Below, the minimum direct gaps are listed for 9 crystals that contain arsenic. These values were obtained from calculations with B3LYP in VASP. The calculations were done on structures that had previously been relaxed with PBE. The mean atomic mass is not a result of the calculations but follows directly from the formula.

```
crystal       structure  mean atomic mass (u)  minimum direct gap (eV)
InAs        zinc blende                    95                    0.352
In5As2P3          I-4m2                    82                    0.699
AlAs        zinc blende                    51                    2.992
AlIn5As6           P3m1                    88                    0.704
GaAs        zinc blende                    72                    1.147
BAs         zinc blende                    43                    4.583
Al2InSb2As         P3m1                    81                    0.751
Al3BAs4              Pm                    49                    1.796
Al3SbAsP           Imm2                    51                    2.332
```

The minimum direct gap ranges from 0.352 eV for InAs to 4.583 eV for BAs. The mean atomic mass and the minimum direct gap broadly run in opposite directions: the crystals with a higher mean atomic mass mostly have a smaller minimum direct gap. Against this tendency, AlAs has a higher mean atomic mass than Al3BAs4 (51 u against 49 u) and still a larger minimum direct gap (2.992 eV against 1.796 eV). For the 4 crystals that contain indium, the mean minimum direct gap is 0.626 eV. For the remaining ones, it is 2.570 eV. When one element is exchanged for heavier members of the same group, as in BAs 4.583 eV, AlAs 2.992 eV, GaAs 1.147 eV, InAs 0.352 eV, the minimum direct gap falls at each step.